Calculations with LDA in VASP provided the effective hole mass and band gap of the 7 crystals of four elements listed here. The band gaps obtained with LDA are typically smaller than those measured.

| crystal | structure | hole mass (mₑ) | band gap (eV) |
|---|---|---|---|
| Al2InBAs4 | Pm | 0.16 | 0.5 |
| Al4TeSe2S | P3m1 | 0.30 | 0.6 |
| MgZn3CdS5 | R3m | 0.52 | 1.6 |
| RbKH4N2 | Pm | 1.42 | 2.1 |
| ZrSn2Pb3O9 | P4/mmm | 1.62 | 2.2 |
| Sc2TiZnO6 | R3 | 1.57 | 3.2 |
| LaYAl2O6 | R32 | 0.98 | 4.5 |

As a tendency, the band gap is larger for the crystals with a larger effective hole mass. ZrSn2Pb3O9 does not follow this tendency: its effective hole mass is larger than that of LaYAl2O6 (1.62 mₑ compared with 0.98 mₑ), yet its band gap is smaller (2.2 eV compared with 4.5 eV).